The table below lists the ionisation energy and minimum direct gap of 11 films that contain phosphorus. All values were calculated with HSEsol in VASP 6.6.1. Structural relaxation was done in advance with PBE, and these calculations start from the relaxed structures.

| crystal | crystal structure | film | ionisation energy (eV) | minimum direct gap (eV) |
|---|---|---|---|---|
| AuPS4(100) | I-4 | 16.4 Å | 6.36 | 0.857 |
| Al3InSb2P2(010) | Cm | 6.3 Å | 5.67 | 0.936 |
| Al2AsP(11-20) | R3m | 6.0 Å | 5.93 | 0.951 |
| In3SbAsP(11-20) | P3m1 | 6.6 Å | 5.37 | 1.203 |
| Al4SbAs2P(11-20) | R3m | 10.2 Å | 5.47 | 1.448 |
| In2AsP(11-20) | R3m | 8.6 Å | 5.50 | 1.596 |
| B2PN(11-20) | R3m | 7.3 Å | 5.54 | 1.771 |
| Al2InP2N(11-20) | P3m1 | 7.5 Å | 5.78 | 1.858 |
| BaYbPBr(11-20) | R3m | 4.4 Å | 3.81 | 1.897 |
| AlB2P3(11-20) | P3m1 | 3.4 Å | 6.17 | 2.269 |
| BP(10-10) | wurtzite | 8.3 Å | 5.64 | 2.540 |

Of the crystals in the table, BP(10-10) has the largest minimum direct gap, at 2.540 eV, and AuPS4(100) has the smallest, at 0.857 eV. The ionisation energy does not follow the minimum direct gap in any clear way across this set. Of the crystals in the table, 3 contain boron. Their mean minimum direct gap is 2.193 eV, while the remaining crystals average 1.343 eV.